## Calculated surface energy and mean nearest-neighbour distance of films with (110) faces

We calculated the surface energy and mean nearest-neighbour distance of 10 films with (110) faces with LDA. The calculations used CP2K 2026.2. The table gives the results.

```
crystal       crystal structure    film  surface energy (J/m²)  mean nearest-neighbour distance (Å)
CdAg(110)             CsCl type  14.1 Å                    1.0                                 2.86
ZrAlC2(110)              P4/mmm  11.4 Å                    1.4                                 2.16
ScNi2Sb(110)            Heusler   4.4 Å                    1.4                                 2.47
NiSn(110)                  Pnma   9.6 Å                    1.6                                 2.46
AlNi(110)             CsCl type  22.3 Å                    1.9                                 2.42
GaN(110)            zinc blende   9.7 Å                    2.1                                 1.90
ZrNiSn(110)        half-Heusler   8.6 Å                    2.2                                 2.49
Ti2AlMo(110)            Heusler   8.9 Å                    2.4                                 2.62
MoSi2(110)               I4/mmm   9.1 Å                    2.6                                 2.52
MoB(110)               I4_1/amd   4.4 Å                    3.3                                 2.00
```

The mean nearest-neighbour distance does not follow the surface energy in any clear way here. On average, the surface energy is 2.8 J/m² for the 3 crystals that contain molybdenum. For the rest, it is 1.7 J/m².